Calculated minimum direct gap, elastic constant C11, Poisson's ratio and bulk modulus for crystals of three elements

Using the unnamed code with PBE, we calculated the minimum direct gap, elastic constant C11, Poisson's ratio and bulk modulus for 13 crystals of three elements. The table shows what came out.

```
crystal	minimum direct gap (eV)	C11 (GPa)	Poisson's ratio	bulk modulus (GPa)
Cd2TeSe (R3m)	0.2	61.4	0.34	39.0
Al5GaSb6 (P31m)	0.7	90.5	0.25	48.6
CsS2O6 (R-3m)	0.8	238.4	0.29	121.4
GaBP2 (P3m1)	1.0	204.0	0.20	103.1
Hf3Ge3N8 (P-6)	1.5	186.8	0.37	138.6
TaRuSb (half-Heusler)	1.8	268.9	0.32	177.1
Ga3InO6 (R3)	2.0	318.6	0.32	179.3
PbZrO3 (cubic perovskite)	2.4	292.3	0.29	155.9
ScGa3O6 (R3)	3.2	325.4	0.32	186.7
Al3GaO6 (R-3)	4.6	405.4	0.25	181.4
Li2SnF6 (P-31m)	5.1	91.2	0.25	54.7
SrClF (P4/nmm)	5.9	81.7	0.29	47.0
BPO4 (I-4)	7.4	147.8	0.11	58.5
```

As a rule of thumb for this table, the elastic constant C11 is higher in crystals whose bulk modulus is higher. Hf3Ge3N8 and CsS2O6 go against this. Although Hf3Ge3N8 has the higher bulk modulus of the two, 138.6 GPa against 121.4 GPa, its elastic constant C11 is lower, 186.8 GPa against 238.4 GPa. The bulk modulus spans from 39.0 GPa for Cd2TeSe to 186.7 GPa for ScGa3O6. Taking only the 6 crystals that contain oxygen, we get a mean bulk modulus of 147.2 GPa. The other crystals give 86.9 GPa.